# Calculated mean nearest-neighbour distance, work function and density of states near the Fermi level of films with (010) faces that contain bismuth

We computed the mean nearest-neighbour distance, work function and density of states near the Fermi level of 9 films with (010) faces that contain bismuth with PBEsol in VASP 6.6.1. The values are listed below.

```
crystal	crystal structure	film	mean nearest-neighbour distance (Å)	work function (eV)	DOS within 0.2 eV of the Fermi level (states/eV per atom)
BiSb3Te6(010)	Cm	6.4 Å	2.847	4.64	0.397
Mg2Bi(010)	Amm2	5.3 Å	3.017	3.26	0.421
GaNi2Bi(010)	Pmc2_1	18.0 Å	2.432	4.29	0.426
InAgBi(010)	Imm2	8.4 Å	2.939	4.04	0.555
SnPb2Bi3(010)	–	13 Å, Sn at the surface	3.230	3.89	0.523
Ba2Bi3(010)	Immm	11.7 Å	3.291	3.70	0.492
PdBi2(010)	C2/m	8.5 Å	2.755	4.26	0.509
PbBi(010)	–	13 Å, Pb at the surface	3.189	3.98	0.500
GaNiIrBi(010)	Pmn2_1	10.5 Å	2.487	4.39	0.661
```

Among the crystals in the table, GaNiIrBi(010) has the highest density of states near the Fermi level (0.661 states/eV per atom) and BiSb3Te6(010) has the lowest density of states near the Fermi level (0.397 states/eV per atom). The density of states near the Fermi level does not follow the work function in any obvious way here.